### Computed change in volume per atom and distance to the site's neighbours of point defects in crystals that contain silicon

Below are the change in volume per atom and distance to the site's neighbours of 11 point defects in crystals that contain silicon. Every value was computed with PBE using VASP.

\begin{tabular}{lrrrr}
\hline
crystal & crystal structure & defect & change in volume (\%) & mean distance to neighbours (Å) \\
\hline
MoSi & P2\_13 & 6.25\% Ga & 0.594 & 2.823 \\
PdRuSi4 & R-3m & As-doped, cell of 24 atoms & 1.122 & 2.743 \\
ZrTiSi2 & P2\_1/m & 25\% Zn, +1\% biaxial strain in the (100) plane & 1.481 & 2.704 \\
TiRuSi & Pnma & 12.5\% Al & 1.056 & 2.659 \\
Si13Ge & R3m & 7.69\% Ga & 1.292 & 2.453 \\
Si3Ge & P-4m2 & Ga-doped, cell of 32 atoms & 0.526 & 2.411 \\
TiSiC2 & P3m1 & Nb-doped, cell of 36 atoms & 0.569 & 2.055 \\
Si4SnC5 & P3m1 & 8.33\% Ga & 1.033 & 2.055 \\
Hf2SiSnO8 & Pmmm & Al-doped, cell of 36 atoms & -2.205 & 2.019 \\
TiSiO4 & I4\_1md & 16.7\% V & -0.648 & 1.935 \\
SiC4 & R3m & N-doped, cell of 40 atoms & -0.833 & 1.815 \\
\hline
\end{tabular}

Broadly speaking, crystals whose change in volume per atom is larger mostly have a larger distance to the site's neighbours too. Comparing Si13Ge with 7.69% Ga and MoSi with 6.25% Ga shows an exception. The change in volume per atom is larger for Si13Ge with 7.69% Ga (1.292 %) than for MoSi with 6.25% Ga (0.594 %). The distance to the site's neighbours, however, is smaller for Si13Ge with 7.69% Ga (2.453 Å) than for MoSi with 6.25% Ga (2.823 Å).